### Films with (001) faces: calculated surface energy, work function and density of states near the Fermi level

Below are 13 films with (001) faces. For each one, GPAW calculations at the PBE level give the surface energy, work function and density of states near the Fermi level shown.

```
crystal          crystal structure    film  surface energy (J/m²)  work function (eV)  DOS within 0.2 eV of the Fermi level (states/eV per atom)
Pd2Pt(001)                  I4/mmm   5.9 Å                   1.55                 5.1                                                       2.24
Fe(001)                        bcc  18.5 Å                   2.55                 3.9                                                       1.07
FeCo4(001)                    Immm  12.6 Å                   2.42                 4.5                                                       1.05
TiNiSi(001)                   Pnma   7.0 Å                   2.57                 3.9                                                       1.04
PtW(001)                      Pmma  10.0 Å                   2.19                 5.1                                                       0.83
Ta2WSi6(001)                  C222  13.1 Å                   2.18                 4.1                                                       0.58
TaMoO4(001)                 P2_1/c   5.0 Å                   1.23                 5.1                                                       0.53
S(001)                        Cmmm  15.5 Å                  -0.01                 5.5                                                       0.50
Ta3SiGe5(001)                   C2  20.3 Å                   1.68                 4.4                                                       0.48
IrTe2(001)                    Pa-3  13.1 Å                   0.38                 4.5                                                       0.46
Al2Cu(001)                    C2/m   4.5 Å                   0.77                 4.3                                                       0.44
GaAu(001)                     Pnma  12.9 Å                   0.79                 4.3                                                       0.33
Mg2CuAgAs2(001)              P-4m2  19.9 Å                   0.50                 3.5                                                       0.08
```

The density of states near the Fermi level is highest for Pd2Pt(001), at 2.24 states/eV per atom, and lowest for Mg2CuAgAs2(001), at 0.08 states/eV per atom. You can see a tendency for the density of states near the Fermi level to be higher where the surface energy is higher. GaAu(001) and S(001) go against the tendency. The surface energy of GaAu(001) is higher (0.79 J/m², compared with -0.01 J/m²), and still its density of states near the Fermi level is lower: 0.33 states/eV per atom compared with 0.50 states/eV per atom.